## Calculated volume per atom and density for elemental crystals

This covers 13 elemental crystals. For each one the table gives volume per atom and density, calculated with r2SCAN+D4 in the unnamed plane-wave code.

```
crystal  structure  volume per atom (Å³)  density (g/cm³)
Au             fcc                  17.6            18.53
Rh        P6_3/mmc                  13.6            12.56
Lu             bcc                  29.3             9.92
Cu             fcc                  11.3             9.35
Ni             hcp                  10.4             9.34
Ni             bcc                  10.5             9.28
Cd             fcc                  21.4             8.74
Sn             bcc                  26.4             7.46
I             Fmmm                  38.9             5.41
Ti             fcc                  17.3             4.61
Si             hcp                  13.4             3.47
Si        I4_1/amd                  15.0             3.10
Si         diamond                  20.0             2.33
```

In this set, density and volume per atom look unrelated. Density is mass per atom over volume per atom. I use u and Å³, and multiply by 1.6605 to get g/cm³. A similar volume per atom doesn't mean a similar density. Rh has 13.6 Å³ and Si (hcp) has 13.4 Å³, yet their densities are 12.56 g/cm³ and 3.47 g/cm³. Au has the highest density, at 18.53 g/cm³. Si (diamond) has the lowest, at 2.33 g/cm³.